### Calculation of formation energy and minimum direct gap for crystals of three elements

The formation energy and minimum direct gap of 14 crystals of three elements have been calculated with r2SCAN, using the unnamed code. The results are collected in the following table.

```
crystal                formation energy (eV/atom)  minimum direct gap (eV)
NbFeSb (half-Heusler)                       -0.26                     1.40
Ga2HgS4 (P-42m)                             -0.68                     1.71
HfSn3O8 (P-4m2)                             -2.21                     2.17
TiSi3O8 (P-4m2)                             -3.03                     4.79
HfZnO3 (R-3)                                -2.82                     4.86
RuPSe (P2_1/c)                              -0.54                     0.97
BaHgS2 (R-3m)                               -1.33                     3.31
Al5InP6 (Cm)                                -0.67                     1.88
InBiO2 (P4mm)                               -1.17                     0.46
SrZnF4 (Cmc2_1)                             -3.40                     5.43
Ga5As4P (Cm)                                -0.47                     1.21
Ga2AsP (Cm)                                 -0.49                     1.60
CaMg3Se4 (Cm)                               -1.58                     3.19
CuInS2 (I-42d)                              -0.66                     0.36
```

Crystals with a larger minimum direct gap tend to have a lower formation energy. One exception is given by NbFeSb, whose minimum direct gap (1.40 eV) is larger than that of CuInS2 (0.36 eV) while its formation energy (-0.26 eV/atom) is higher than that of CuInS2 (-0.66 eV/atom). A further exception is found for Ga2AsP and InBiO2: the minimum direct gap of Ga2AsP is larger (1.60 eV against 0.46 eV), yet its formation energy is higher (-0.49 eV/atom against -1.17 eV/atom). The 4 crystals that contain oxygen have a mean formation energy of -2.31 eV/atom. For the others, the mean is -1.01 eV/atom.